Computed bulk modulus, density, Debye temperature and mean nearest-neighbour distance of selected crystals of three elements

The table lists the bulk modulus, density, Debye temperature and mean nearest-neighbour distance of 6 crystals of three elements, calculated with PBE0 in the unnamed plane-wave code.

| crystal | structure | bulk modulus (GPa) | density (g/cm³) | elastic Debye temperature (K) | mean nearest-neighbour distance (Å) |
|---|---|---|---|---|---|
| InSbF6 | R-3 | 10 | 4.06 | 123.88 | 2.033 |
| TiNiGe | half-Heusler | 166 | 6.77 | 509.82 | 2.425 |
| CaPbO3 | R-3 | 121 | 6.84 | 372.95 | 2.169 |
| HfTiO4 | I4_1md | 230 | 7.03 | 580.96 | 1.961 |
| ZrNiGe | half-Heusler | 154 | 7.42 | 456.82 | 2.529 |
| Hf3TiO8 | Immm | 229 | 8.20 | 533.76 | 2.010 |

- The order of the crystals by Debye temperature matches their order by bulk modulus in every case.
- The Debye temperature ranges from 123.88 K for InSbF6 to 580.96 K for HfTiO4.
- Taking the 3 crystals that contain titanium separately, their mean Debye temperature is 541.51 K, compared with 317.88 K for the remaining crystals.